Density, band gap and lattice parameter a across crystals of space group P2_1 that contain tin

This table gives calculated density, band gap and lattice parameter a for 8 crystals of space group P2_1 that contain tin. The calculations used r2SCAN and were run in VASP.

```
crystal,density (g/cm³),band gap (eV),a (Å)
SiGeSn2O8,6.285,2.2,6.01
SiGe4Sn,5.038,0.2,7.04
Ba2SnPbS4,5.009,1.8,6.19
ZrHfSn2O8,7.076,3.3,5.80
Pd4Ge2SnPb,10.185,0.0,6.36
Ge4SnC,5.828,0.7,6.64
ZrSnTeS3,3.630,1.6,6.23
Ge4SnPb,6.199,0.0,7.38
```

In the table, 5 crystals contain germanium. Their mean band gap is 0.6 eV, compared with 2.2 eV for the rest. Where the lattice parameter a is larger, the band gap is usually smaller. SiGe4Sn and Pd4Ge2SnPb are an exception. SiGe4Sn has a larger lattice parameter a than Pd4Ge2SnPb (7.04 Å and 6.36 Å), but a larger band gap (0.2 eV and 0.0 eV).